Below are the ionisation energy, minimum direct gap and electron affinity of 8 films with (11-20) faces. None of these numbers comes from experiment. They were all calculated in VASP at the PBE+D3(BJ) level. Before these calculations, each structure was relaxed with PBE.

| crystal | crystal structure | film | ionisation energy (eV) | minimum direct gap (eV) | electron affinity (eV) |
|---|---|---|---|---|---|
| Al2AsP(11-20) | P3m1 | 9.9 Å | 5.56 | 1.842 | 3.887 |
| Sr2ClF3(11-20) | R3m | 8.3 Å | 6.40 | 4.987 | 1.415 |
| GaAlAs2(11-20) | R3m | 10.2 Å | 5.13 | 1.029 | 4.294 |
| ZnAlInO4(11-20) | R3m | 8.2 Å | 6.05 | 1.660 | 4.416 |
| MgZn2O3(11-20) | P3m1 | 6.5 Å | 5.71 | 1.826 | 3.898 |
| Al5As2P3(11-20) | R3m | 4.0 Å | 5.86 | 2.201 | 3.736 |
| Al2O3(11-20) | R-3c | 9.6 Å | 6.94 | 3.222 | 3.715 |
| CaHCl(11-20) | P6_3/mmc | 3.8 Å | 5.59 | 3.080 | 2.509 |

A rough rule holds in this set. A larger minimum direct gap tends to come with a smaller electron affinity. Treat it as a tendency only. Not every pair follows the trend. For ZnAlInO4(11-20) the minimum direct gap is 1.660 eV and the electron affinity is 4.416 eV. For GaAlAs2(11-20) they are 1.029 eV and 4.294 eV. So ZnAlInO4(11-20) has the larger minimum direct gap, but its electron affinity is larger. Which crystal has the largest electron affinity? It is ZnAlInO4(11-20), at 4.416 eV. The smallest belongs to Sr2ClF3(11-20), at 1.415 eV. Look at the 5 crystals that contain aluminium. On average their electron affinity is 4.010 eV. For all the others it is 2.607 eV.